Listed below are 7 crystals that contain chromium with their volume per atom and net spin moment per atom, as computed with PBEsol in VASP 6.6.1.

| crystal | structure | volume per atom (Å³) | net moment per atom (μB) |
|---|---|---|---|
| CrAuO2 | R-3m | 11.76 | 0.750 |
| Cr2FeO4 | spinel | 10.13 | 0.285 |
| CrAl2FeGe2 | P-4m2 | 14.50 | 0.473 |
| TbLuCr4 | F-43m | 15.32 | 1.139 |
| MnCrTeS | P3m1 | 17.10 | 0.231 |
| VCrSiC | R3m | 10.79 | 0.094 |
| Rb3CrH6 | I4/mmm | 16.67 | 0.300 |

The largest and smallest values of the volume per atom are those of MnCrTeS (17.10 Å³) and Cr2FeO4 (10.13 Å³). For these crystals, the volume per atom and the net spin moment per atom appear unrelated.